For 6 nitrogen-doped crystals, we calculated substitution energy, maximum gap near the Fermi level, distance to the site's neighbours and maximum atomic spin moment with PBEsol in VASP. The results are in the table.

| crystal | crystal structure | defect | substitution energy (eV) | max. gap near the Fermi level (eV) | mean distance to neighbours (Å) | max. spin moment of an atom (μB) |
|---|---|---|---|---|---|---|
| ZrHfO4 | Pc | N-doped, cell of 24 atoms | 5.503 | 2.561 | 2.1248 | 0.477 |
| Ta2O5 | Cmmm | N-doped, cell of 28 atoms | 5.277 | 1.090 | 1.9888 | 0.496 |
| BaSrTi2O6 | Amm2 | N-doped, cell of 30 atoms | 5.145 | 1.016 | 1.9869 | 0.458 |
| Ga3InCd2O8 | R-3m | N-doped, cell of 28 atoms | 4.869 | 0.740 | 2.0804 | 0.425 |
| SiO2 | P4_2/mnm | N-doped, cell of 24 atoms | 4.623 | 4.349 | 1.8039 | 0.526 |
| LiO | P-62m | N-doped, cell of 36 atoms | 3.312 | 0.887 | 1.4105 | 0.403 |

- Where the substitution energy is higher, the distance to the site's neighbours is usually larger too.
- The trend fails for N-doped Ta2O5 and N-doped Ga3InCd2O8. N-doped Ta2O5 has the higher substitution energy of the two, 5.277 eV against 4.869 eV. Still, its distance to the site's neighbours is smaller, at 1.9888 Å against 2.0804 Å.
- N-doped ZrHfO4 has the largest distance to the site's neighbours, at 2.1248 Å. N-doped LiO has the smallest distance to the site's neighbours, at 1.4105 Å.